Minimum direct gaps for crystals of three elements

VASP was used with PBE0 to calculate the minimum direct gaps of the 8 crystals of three elements tabulated below. Before these calculations, all geometries had been optimised using PBE. Mean atomic masses are included for reference and are derived from the formulae, not from the calculations.

<table>
<tr><th>crystal</th><th>structure</th><th>mean atomic mass (u)</th><th>minimum direct gap (eV)</th></tr>
<tr><td>TiGe3O8</td><td>C2/m</td><td>32.8</td><td>4.471</td></tr>
<tr><td>SrTiO3</td><td>cubic perovskite</td><td>36.7</td><td>4.362</td></tr>
<tr><td>SrTiO3</td><td>P6_3/mmc</td><td>36.7</td><td>4.020</td></tr>
<tr><td>Sc2AlN3</td><td>Immm</td><td>26.5</td><td>3.631</td></tr>
<tr><td>CdSn2O5</td><td>Cmcm</td><td>53.7</td><td>2.644</td></tr>
<tr><td>Ga2CdTe4</td><td>I-4</td><td>108.9</td><td>2.401</td></tr>
<tr><td>In2SbAs</td><td>P3m1</td><td>106.6</td><td>0.629</td></tr>
<tr><td>Hg5Te3Se2</td><td>R3m</td><td>154.4</td><td>0.166</td></tr>
</table>

The largest minimum direct gap in the table belongs to TiGe3O8 (4.471 eV), and the smallest to Hg5Te3Se2 (0.166 eV). As a rule, though not without exception, a larger minimum direct gap is accompanied by a lower mean atomic mass in this set. One counter-example is SrTiO3 (cubic perovskite), whose minimum direct gap of 4.362 eV is larger than the 3.631 eV of Sc2AlN3. Even so, its mean atomic mass is higher, at 36.7 u compared with 26.5 u. The 3 crystals that contain titanium have a mean minimum direct gap of 4.284 eV. For the remaining entries the mean is 1.894 eV.